Below are the density of states near the Fermi level and Fermi velocity of 16 crystals that contain cobalt, as calculated using PBE in GPAW 26.7.0. Structural relaxation was carried out separately, with PBEsol, prior to these calculations. Mean atomic mass is included for reference. It is set by the formula and is not a calculated quantity.

```
crystal            DOS within 0.2 eV of the Fermi level (states/eV per atom)  mean Fermi velocity (×10⁵ m/s)  mean atomic mass (u)
CoSi2 (fluorite)                                                         0.3                           7.528                    38
Al2CoRu (Heusler)                                                        0.5                           4.720                    53
Co2SiGe (P4/mmm)                                                         0.5                           3.914                    55
HfCoSi2 (Pmmm)                                                           0.6                           4.040                    73
Co2SbP (P-6m2)                                                           0.7                           4.505                    68
CoCuSbAs (P3m1)                                                          0.7                           4.465                    80
NbCo2Ir (P4/mmm)                                                         0.8                           3.267                   101
CoCuAg2 (P4mm)                                                           0.8                           3.064                    85
Zr2CoCu (Pm)                                                             0.9                           2.327                    76
CoCuW2 (P4/mmm)                                                          1.0                           3.821                   123
Co3Pd (Fm-3m)                                                            1.0                           2.911                    71
CoPdPt (P3m1)                                                            1.0                           3.880                   120
CoNiCu (Imm2)                                                            1.1                           2.388                    60
CoNiRu (Imm2)                                                            1.2                           2.540                    73
CoRh (P3m1)                                                              1.3                           3.014                    81
CoCuRu (P3m1)                                                            1.3                           2.881                    75
```

- Crystals whose density of states near the Fermi level is higher mostly show a lower Fermi velocity.
- This does not hold for every pair. CoRh has the higher density of states near the Fermi level (1.3 states/eV per atom against 0.9 states/eV per atom for Zr2CoCu), yet its Fermi velocity is higher: 3.014 ×10⁵ m/s against 2.327 ×10⁵ m/s.
- Another departure from the trend is seen with Co2SbP and Co2SiGe. The density of states near the Fermi level of Co2SbP is higher than that of Co2SiGe (0.7 states/eV per atom against 0.5 states/eV per atom), but the Fermi velocity of Co2SbP is higher, at 4.505 ×10⁵ m/s compared with 3.914 ×10⁵ m/s.
- The 3 crystals that contain silicon have a mean Fermi velocity of 5.161 ×10⁵ m/s, against 3.368 ×10⁵ m/s for the remainder.